The maximum atomic spin moment and gap between filled and empty levels of 7 point defects in crystals that contain chlorine were computed with LDA. SIESTA 5.4.2 was used for all runs, and the table shows the results. Relaxation of the structures was done earlier, with PBE+D3(BJ).

```
crystal,crystal structure,defect,max. spin moment of an atom (μB),gap between filled and empty levels (eV)
HfTiCl8,P2,"Nb-doped, cell of 40 atoms",0.6,0.000
MgCl2,CdI2 type,"Ag-doped, cell of 27 atoms",0.3,0.000
ZrHfN2Cl2,R3m,"Zr interstitial, cell of 25 atoms",1.2,0.000
HfNCl,R-3m,"Hf vacancy, +1.6% biaxial strain in the (0001) plane, cell of 23 atoms",0.4,0.141
HfCl4,P2/c,"Cl vacancy (1-fold site), cell of 29 atoms",0.4,0.338
CaMgCl4,C2/m,"O-doped, cell of 36 atoms",0.7,0.577
Mg3Cl5F,P3m1,"Cl interstitial, cell of 37 atoms",0.5,0.586
```

Here the gap between filled and empty levels and the maximum atomic spin moment seem unrelated. Neither tracks the other in a clear way. Of the crystals in the table, 3 contain magnesium. They average 0.388 eV in gap between filled and empty levels. The remaining crystals average 0.120 eV.